The table below lists the band gaps of 9 crystals of space group Cm that contain sulfur, calculated with mBJ in VASP. The crystal structures were relaxed beforehand with another method, PBEsol. Unlike the other columns, the mean atomic mass comes from the chemical formula, not from the calculations.

```json
[
  {"crystal": "SnPbTeS", "mean atomic mass (u)": 121, "band gap (eV)": 0.19},
  {"crystal": "Hg2SeS", "mean atomic mass (u)": 128, "band gap (eV)": 0.34},
  {"crystal": "MgHg3Se2S2", "mean atomic mass (u)": 106, "band gap (eV)": 0.99},
  {"crystal": "CsK3Se2S4", "mean atomic mass (u)": 54, "band gap (eV)": 1.96},
  {"crystal": "Cd2SeS", "mean atomic mass (u)": 84, "band gap (eV)": 2.23},
  {"crystal": "MnCdS2", "mean atomic mass (u)": 58, "band gap (eV)": 2.40},
  {"crystal": "Zn3Cd3SeS5", "mean atomic mass (u)": 64, "band gap (eV)": 2.84},
  {"crystal": "Zn2SeS", "mean atomic mass (u)": 60, "band gap (eV)": 3.17},
  {"crystal": "Mg2SeS", "mean atomic mass (u)": 40, "band gap (eV)": 4.31}
]
```

Among these crystals, SnPbTeS has the smallest band gap (0.19 eV) and Mg2SeS the largest (4.31 eV). There is a clear tendency in the table. Crystals whose mean atomic mass is higher usually have a band gap that is smaller. CsK3Se2S4 and Zn3Cd3SeS5 break the rule: Zn3Cd3SeS5 has a higher mean atomic mass (64 u against 54 u) and still a larger band gap (2.84 eV against 1.96 eV). A series in which one element moves down its group shows the band gap decreasing at every step: Zn2SeS 3.17 eV, Cd2SeS 2.23 eV, Hg2SeS 0.34 eV.